**Calculated longitudinal speed of sound and Poisson's ratio of crystals with the cubic perovskite structure that contain fluorine**

Here the calculated longitudinal speed of sound and Poisson's ratio are shown for 7 crystals with the cubic perovskite structure that contain fluorine. The values come from LDA calculations carried out in SIESTA.

| crystal | longitudinal speed of sound (km/s) | Poisson's ratio |
|---|---|---|
| MgAgF3 | 5.7 | 0.3107 |
| ZnTlF3 | 4.3 | 0.3317 |
| RbMgF3 | 6.1 | 0.2429 |
| KMgF3 | 7.0 | 0.2470 |
| RbAgF3 | 4.7 | 0.3642 |
| KZnF3 | 6.2 | 0.2992 |
| KCoF3 | 6.0 | 0.3212 |

In this table, a higher longitudinal speed of sound mostly goes along with a lower Poisson's ratio. One exception is KMgF3 compared with RbMgF3: its longitudinal speed of sound is higher, 7.0 km/s against 6.1 km/s, but its Poisson's ratio of 0.2470 is higher than the 0.2429 of RbMgF3. Compare RbMgF3 and KCoF3: the longitudinal speed of sound is nearly equal (6.1 km/s and 6.0 km/s), yet the Poisson's ratio differs clearly (0.2429 and 0.3212).